## Table of maximum zone-centre phonon frequency without LO shift, minimum optical phonon frequency, volume per atom and formation energy: crystals of space group P2/m

For 17 crystals of space group P2/m, the maximum zone-centre phonon frequency without LO shift, minimum optical phonon frequency, volume per atom and formation energy were calculated with MACE-MPA-0, using MACE 0.3.16. The values are collected below.

| crystal | max. phonon at Γ, no LO shift (cm⁻¹) | min. optical phonon at Γ (cm⁻¹) | volume per atom (Å³) | formation energy (eV/atom) |
|---|---|---|---|---|
| TaNbSe5 | 230.33 | 13 | 29.508 | −0.4190 |
| MnFe2Ni | 255.54 | 117 | 11.436 | 0.0465 |
| CoNi2Pt | 259.79 | 87 | 12.381 | −0.0285 |
| ZnFe6Sn | 266.48 | −29 | 13.489 | 0.1956 |
| Al5Cu | 300.09 | 70 | 15.543 | −0.0202 |
| LiMgGa2 | 322.31 | 48 | 17.517 | −0.2317 |
| TiPtP2Cl2 | 331.43 | −159 | 20.216 | −0.4676 |
| La4Te3O3 | 337.29 | −149 | 25.677 | −2.2842 |
| GaCdS2Cl | 356.05 | −33 | 24.326 | −0.5923 |
| TaNb7P8 | 372.84 | −108 | 16.328 | −0.6078 |
| La4S3O3 | 377.11 | −123 | 21.842 | −2.7157 |
| GaCd2AgO4 | 471.69 | −54 | 13.023 | −1.0750 |
| ZrHf2TiN4 | 537.83 | 85 | 11.379 | −1.7686 |
| Mg5CuO6 | 566.79 | 90 | 9.723 | −2.4224 |
| Mg5HgO6 | 576.73 | 75 | 10.514 | −2.3306 |
| Y6ScAlN8 | 586.55 | −139 | 13.615 | −1.5878 |
| HfZn4SnO8 | 674.00 | 48 | 12.107 | −2.0255 |

The maximum zone-centre phonon frequency without LO shift is highest for HfZn4SnO8 (674.00 cm⁻¹) and lowest for TaNbSe5 (230.33 cm⁻¹). The maximum zone-centre phonon frequency without LO shift and the formation energy tend to run against each other. A higher maximum zone-centre phonon frequency without LO shift usually comes with a lower formation energy. Compare Y6ScAlN8 and La4S3O3: the maximum zone-centre phonon frequency without LO shift is 586.55 cm⁻¹ for Y6ScAlN8 and 377.11 cm⁻¹ for La4S3O3, while the formation energy is −1.5878 eV/atom and −2.7157 eV/atom. So here the higher maximum zone-centre phonon frequency without LO shift goes with the higher formation energy. Compare TaNb7P8 and La4S3O3. Their maximum zone-centre phonon frequencies without LO shift nearly match (372.84 cm⁻¹ against 377.11 cm⁻¹), while their formation energies are clearly apart (−0.6078 eV/atom against −2.7157 eV/atom). The phonon frequencies below follow the common convention that an imaginary frequency is printed as a negative number. If such a value occurs, the structure is unstable in the form shown.